Calculated Young's modulus and bulk modulus for crystals that contain arsenic

The table below lists the Young's modulus and bulk modulus of 15 crystals that contain arsenic, calculated with PET-OMat-S in UPET. Note on the columns: the mean atomic mass is obtained from the formula, not from the calculations.

| crystal | mean atomic mass (u) | Young's modulus (GPa) | bulk modulus (GPa) |
|---|---|---|---|
| CaMgAsI (Pmm2) | 66.6 | 13.93 | 22.81 |
| CsHg4As3 (P4/mmm) | 145.0 | 19.23 | 21.62 |
| GaIn4Sb4As (R-3m) | 109.1 | 39.00 | 48.32 |
| In6Sb5As (P-4m2) | 114.4 | 47.28 | 40.01 |
| AlIn3BiAs3 (Amm2) | 100.6 | 55.71 | 44.58 |
| SrZrPd2As2 (R3m) | 90.3 | 63.47 | 72.13 |
| BaSrPt2AsP (P3m1) | 120.2 | 69.58 | 73.72 |
| In3As2P (P3m1) | 87.5 | 70.36 | 51.25 |
| AlInAs2 (P4/mmm) | 72.9 | 76.92 | 70.03 |
| Al2In4As5P (P1) | 76.6 | 77.36 | 55.59 |
| Al2SbAs (Pmm2) | 62.7 | 83.40 | 56.32 |
| MnSnSbAsO8 (Cm) | 41.5 | 84.04 | 59.68 |
| MgVAsP (P-6m2) | 45.3 | 101.27 | 88.49 |
| AlBSbAs (R3m) | 58.6 | 125.86 | 76.07 |
| V6As5P (P-62m) | 59.3 | 220.93 | 145.17 |

The Young's modulus and the bulk modulus tend to rise together: where the Young's modulus is higher, the bulk modulus is usually higher too. An exception: Al2In4As5P has a higher Young's modulus than SrZrPd2As2 (77.36 GPa and 63.47 GPa), but the bulk modulus of Al2In4As5P, 55.59 GPa, is lower than that of SrZrPd2As2, 72.13 GPa. Averaged over the 5 crystals that contain phosphorus, the Young's modulus is 107.90 GPa, compared with 60.88 GPa for the remaining crystals.